**Table of net spin moment per atom and band gap for crystals that contain manganese**

For 8 crystals that contain manganese I calculated the net spin moment per atom and band gap with HSE03, running the calculations in VASP. The table lists the results. The geometries were relaxed with PBEsol in a separate step before I ran these calculations. The column with the mean atomic mass comes from the formulas, not from the calculations.

| crystal | net moment per atom (μB) | band gap (eV) | mean atomic mass (u) |
|---|---|---|---|
| Li2MnF6 (P-3m1) | 0.333 | 4.62 | 20.31 |
| KMnF3 (cubic perovskite) | 1.000 | 3.46 | 30.21 |
| SrMnO3 (P6_3/mmc) | 0.600 | 2.26 | 38.11 |
| Mn2Cd2O7 (Fd-3m) | 0.364 | 0.00 | 40.61 |
| MnCdAg2Cl6 (R3) | 0.500 | 3.17 | 59.58 |
| MnIn2PbTe4 (I-42m) | 0.000 | 0.00 | 125.27 |
| MnHgTe2 (Pmmm) | 0.000 | 0.00 | 127.68 |
| MnCdBi2 (P4/nmm) | 0.000 | 0.00 | 146.33 |

Most crystals with a higher mean atomic mass come out with a smaller net spin moment per atom. SrMnO3 has a higher mean atomic mass than Li2MnF6 (38.11 u against 20.31 u), yet its net spin moment per atom is larger (0.600 μB against 0.333 μB).